**Density of states near the Fermi level, mean nearest-neighbour distance and maximum atomic spin moment computed for crystals that contain cobalt**

For 10 crystals that contain cobalt, the table reports the density of states near the Fermi level, mean nearest-neighbour distance and maximum atomic spin moment, computed at the PBE level in VASP 6.6.1.

| crystal | DOS within 0.2 eV of the Fermi level (states/eV per atom) | mean nearest-neighbour distance (Å) | max. spin moment of an atom (μB) |
|---|---|---|---|
| SrCo2CO (Fmmm) | 0.455 | 2.03 | 0.1 |
| Co3Si2SeS (R3m) | 0.540 | 2.23 | 0.2 |
| NbCo6Mo (P4/mmm) | 0.905 | 2.53 | 0.3 |
| KCoS2 (C2/c) | 0.885 | 2.45 | 1.1 |
| CoNiCu (P3m1) | 1.121 | 2.47 | 1.7 |
| InCo2Cu (P3m1) | 0.848 | 2.55 | 1.8 |
| Co2Ni2PdPt3 (Pmm2) | 1.396 | 2.61 | 1.9 |
| CoIrBi2O6 (P4mm) | 0.695 | 2.06 | 2.2 |
| FeCo2Pd (P4mm) | 0.864 | 2.50 | 2.8 |
| MnFe2CoPd2 (P2/m) | 0.845 | 2.52 | 3.6 |

A larger mean nearest-neighbour distance goes, for most of the crystals, with a higher density of states near the Fermi level. InCo2Cu and CoNiCu run against the tendency: with a mean nearest-neighbour distance of 2.55 Å against 2.47 Å, InCo2Cu has the larger mean nearest-neighbour distance, whereas its density of states near the Fermi level, 0.848 states/eV per atom against 1.121 states/eV per atom, is lower.